**Values of density of states near the Fermi level and maximum shift of a host atom in point defects in crystals that contain aluminium**

The table below lists the density of states near the Fermi level and maximum shift of a host atom of 12 point defects in crystals that contain aluminium, all calculated with PBEsol in VASP.

\begin{tabular}{lrrrr}
\hline
crystal & crystal structure & defect & DOS within 0.4 eV of the Fermi level (states/eV per atom) & max. shift of a host atom (Å) \\
\hline
Al3NiPtIr & P4mm & Ni-on-Al antisite (next to 5 Al, 4 Ni and 4 Pt), cell of 24 atoms & 0.414 & 0.094 \\
TiNbAl6 & Cmmm & Al-on-Ti antisite, cell of 32 atoms & 0.317 & 0.046 \\
Al6Pt3Ir & P3m1 & Pt vacancy (site 1 of 3), cell of 29 atoms & 0.268 & 0.082 \\
Ti4AlGeC2 & P-6m2 & Al vacancy, cell of 31 atoms & 0.515 & 0.024 \\
Zr3Ti2Al & R32 & Ti-on-Zr antisite, cell of 24 atoms & 1.212 & 0.070 \\
TiTaAlC & P-3m1 & C vacancy (next to 6 Ta), cell of 31 atoms & 0.415 & 0.030 \\
AlBSbN & R3m & Sb vacancy, cell of 27 atoms & 0.111 & 1.220 \\
AlBSb2 & R3m & Al-on-B antisite, cell of 28 atoms & 0.094 & 0.323 \\
Al2Pd & antifluorite & Al vacancy, cell of 47 atoms & 0.364 & 0.136 \\
MgAl2 & cubic Laves & Al-on-Mg antisite, cell of 48 atoms & 0.388 & 0.033 \\
Al6PN5 & P3m1 & Li interstitial, cell of 37 atoms & 0.140 & 0.100 \\
ZrAl3 & I4/mmm & Zr-on-Al antisite (site 2 of 3), cell of 32 atoms & 0.319 & 0.055 \\
\hline
\end{tabular}

As a rule, though not a strict one, the density of states near the Fermi level decreases as the maximum shift of a host atom increases. The Ni-on-Al antisite in Al3NiPtIr and the Al-on-Ti antisite in TiNbAl6 run against this pattern. The Ni-on-Al antisite in Al3NiPtIr has the larger maximum shift of a host atom (0.094 Å vs. 0.046 Å), and still its density of states near the Fermi level, 0.414 states/eV per atom, is higher than the 0.317 states/eV per atom found for the Al-on-Ti antisite in TiNbAl6. The mean density of states near the Fermi level is 0.615 states/eV per atom among the 4 entries that contain titanium and 0.262 states/eV per atom among those that do not.